## Overview of aluminium-doped crystals with calculated distance to the site's neighbours, substitution energy and density of states near the Fermi level

The values in this table come from r2SCAN+SOC calculations in the unnamed plane-wave code and cover the distance to the site's neighbours, substitution energy and density of states near the Fermi level of 7 aluminium-doped crystals.

```
crystal	crystal structure	defect	mean distance to neighbours (Å)	substitution energy (eV)	DOS within 0.4 eV of the Fermi level (states/eV per atom)
W	bcc	Al-doped, cell of 32 atoms	2.7671	-0.01	0.37
LiNi2P2	I4/mmm	Al-doped, cell of 25 atoms	2.8872	1.77	0.45
NbN	NiAs type	Al-doped, cell of 36 atoms	2.1629	2.08	0.24
CuSn	NiAs type	Al-doped, cell of 32 atoms	2.6195	-0.05	0.28
W2B	I4/mcm	Al-doped, cell of 24 atoms	2.4607	2.06	0.50
YB4	P4/mbm	Al-doped, cell of 40 atoms	1.9564	5.20	0.12
Nb	bcc	Al-doped, cell of 32 atoms	2.8616	-0.85	1.28
```

Where the distance to the site's neighbours is larger, the substitution energy is mostly lower. Counter to this tendency, the substitution energy of Al-doped LiNi2P2 (1.77 eV) is higher than that of Al-doped CuSn (−0.05 eV), even though the distance to the site's neighbours of Al-doped LiNi2P2 is larger (2.8872 Å vs 2.6195 Å). For Al-doped LiNi2P2 and Al-doped Nb, the substitution energy differs clearly (1.77 eV and −0.85 eV), although the distance to the site's neighbours is nearly the same (2.8872 Å and 2.8616 Å). All defects carry no charge. Their energies assume that atoms are exchanged with the pure elements.